Listed below are 7 crystals of space group Pmm2 that contain molybdenum. Their minimum optical phonon frequency and lattice parameter c were calculated in LAMMPS with EAM.

| crystal | min. optical phonon at Γ (cm⁻¹) | c (Å) |
|---|---|---|
| ZrCu6Mo | 61 | 4.36 |
| ZrNi6Mo | 60 | 4.58 |
| ZrPd6Mo | 59 | 4.94 |
| CuPtMo2 | 55 | 4.78 |
| AgPtMo2 | 53 | 5.05 |
| ZrCo6Mo | 52 | 4.65 |
| TaPt2Mo | -75 | 5.12 |

Minimum optical phonon frequency ranges from -75 cm⁻¹ for TaPt2Mo to 61 cm⁻¹ for ZrCu6Mo. Mostly, a crystal with a larger lattice parameter c has a lower minimum optical phonon frequency. An exception is ZrPd6Mo: its lattice parameter c is larger than that of ZrCo6Mo (4.94 Å against 4.65 Å), yet its minimum optical phonon frequency is higher (59 cm⁻¹ against 52 cm⁻¹). Averaged over the 3 crystals that contain platinum, minimum optical phonon frequency is 11 cm⁻¹. The remaining crystals average 58 cm⁻¹. Any negative frequency in the table represents an imaginary phonon mode, meaning that the structure cannot be stable in this form.